The table below lists the effective electron mass, effective hole mass and band gap of 13 crystals that contain zinc, as I calculated them with MGGAC in VASP 6.6.1. The crystal structures come from an earlier relaxation with r2SCAN. I did not calculate the mean atomic mass. It follows directly from the formula of each crystal.

| crystal | structure | mean atomic mass (u) | electron mass (mₑ) | hole mass (mₑ) | band gap (eV) |
|---|---|---|---|---|---|
| HfZn2SiO6 | R3 | 43.33 | 0.38 | 2.945 | 4.4 |
| ZnSiN2 | R-3m | 30.37 | 0.44 | 0.687 | 3.4 |
| Zn2SiSnO6 | R3 | 37.35 | 0.28 | 2.433 | 3.2 |
| Zn4BeSe5 | I-4 | 66.54 | 0.20 | 0.384 | 3.2 |
| Zn2AlAgSe2S2 | Fmm2 | 60.96 | 0.23 | 1.058 | 2.6 |
| ZnAlAsS | R3m | 49.84 | 0.24 | 0.367 | 2.5 |
| Zn2AlAgSe4 | I-42m | 72.69 | 0.19 | 0.611 | 2.4 |
| ZnAg2SiS4 | Pmn2_1 | 54.68 | 0.26 | 1.139 | 2.3 |
| ZnGeN2 | R-3m | 41.51 | 0.35 | 0.637 | 1.8 |
| Zn2Si2SbAs3 | C2 | 66.68 | 0.27 | 0.245 | 1.6 |
| Zn3Te2S | P3m1 | 80.57 | 0.22 | 0.328 | 1.4 |
| ZnSiSb2 | I-42d | 84.25 | 0.37 | 0.209 | 1.3 |
| ZnSiSbAs | I2_12_12_1 | 72.54 | 0.21 | 0.237 | 1.3 |

Crystals with a larger effective hole mass mostly have a larger band gap as well. One deviation concerns ZnAg2SiS4 and Zn4BeSe5: with 1.139 mₑ against 0.384 mₑ, ZnAg2SiS4 has the larger effective hole mass, yet its band gap, 2.3 eV, is smaller than the 3.2 eV of Zn4BeSe5.

The effective hole mass of HfZn2SiO6, 2.945 mₑ, is the largest in the table, and that of ZnSiSb2, 0.209 mₑ, is the smallest. Separating out the 3 crystals that contain antimony gives a mean effective hole mass of 0.230 mₑ for them and 1.059 mₑ for the rest.